For 11 crystals that contain aluminium, the table gives the band gap and effective hole mass. These values come from calculations with PBEsol, carried out in ABINIT 10.8.3. The mean atomic mass comes straight from the formula and is not an outcome of the calculations.

| crystal | structure | band gap (eV) | mean atomic mass (u) | hole mass (mₑ) |
|---|---|---|---|---|
| Sc5AlN6 | Cm | 0.634 | 27.98 | 0.37 |
| AlGa2P3 | I-4m2 | 1.471 | 43.23 | 0.25 |
| Al5As2P3 | R3m | 1.225 | 37.77 | 0.30 |
| Al2MoO6 | P-31m | 1.688 | 27.32 | 0.78 |
| Al2Ga2SnO8 | C2/m | 2.707 | 33.85 | 3.07 |
| AlGa5P6 | P3m1 | 1.455 | 46.79 | 0.23 |
| AlGa2InP4 | Pm | 1.139 | 50.64 | 0.23 |
| ScAlO3 | R3c | 4.779 | 23.99 | 1.11 |
| LaLuAl2O6 | R32 | 4.890 | 46.38 | 0.94 |
| AlB4N5 | R3m | 2.584 | 14.03 | 0.98 |
| Al5Ga3N8 | Cm | 3.183 | 28.51 | 0.64 |

On the whole, crystals with a larger band gap also have a larger effective hole mass, though the pattern is not without exceptions. The tendency does not always hold. For AlGa5P6 the band gap is 1.455 eV, for Sc5AlN6 it is 0.634 eV. The effective hole mass of AlGa5P6 is 0.23 mₑ, which is smaller than the 0.37 mₑ of Sc5AlN6. Band gaps calculated with PBEsol are usually smaller than measured ones.